## Density, volume per atom and minimum optical phonon frequency in crystals that contain oxygen from calculations

This table lists the density, volume per atom and minimum optical phonon frequency of 10 crystals that contain oxygen. The values were calculated with PBEsol in CP2K 2026.2. The mean atomic mass column was not calculated. It comes from the formula of each crystal.

| crystal | density (g/cm³) | volume per atom (Å³) | min. optical phonon at Γ (cm⁻¹) | mean atomic mass (u) |
|---|---|---|---|---|
| RbLiO (P4/nmm) | 3.580 | 16.763 | 64 | 36.1 |
| CsMo2BiO8 (P-3m1) | 4.082 | 22.433 | -36 | 55.1 |
| Sc2Ti2O7 (Fd-3m) | 4.239 | 10.599 | -125 | 27.1 |
| Al3InO6 (R-3) | 4.550 | 10.648 | 162 | 29.2 |
| ZrGeO4 (C2/m) | 4.774 | 13.210 | 83 | 38.0 |
| Ba3GaO (Pm-3m) | 5.162 | 32.018 | 23 | 99.5 |
| HfWO5 (I4mm) | 5.579 | 18.809 | -176 | 63.2 |
| GaCuSeO (P3m1) | 5.792 | 16.358 | -53 | 57.1 |
| YGaO3 (R-3c) | 6.205 | 11.059 | -123 | 41.3 |
| CrAuO2 (R-3m) | 9.868 | 11.820 | 112 | 70.2 |

There is no obvious pattern linking the volume per atom to the minimum optical phonon frequency in these data. Sc2Ti2O7 has a volume per atom of 10.599 Å³, and Al3InO6 has 10.648 Å³. These are nearly the same. Their values of minimum optical phonon frequency, -125 cm⁻¹ and 162 cm⁻¹, are clearly different.

We wrote imaginary phonon frequencies as negative numbers in the table. Any negative value therefore shows an instability. The structure is then not stable in this form.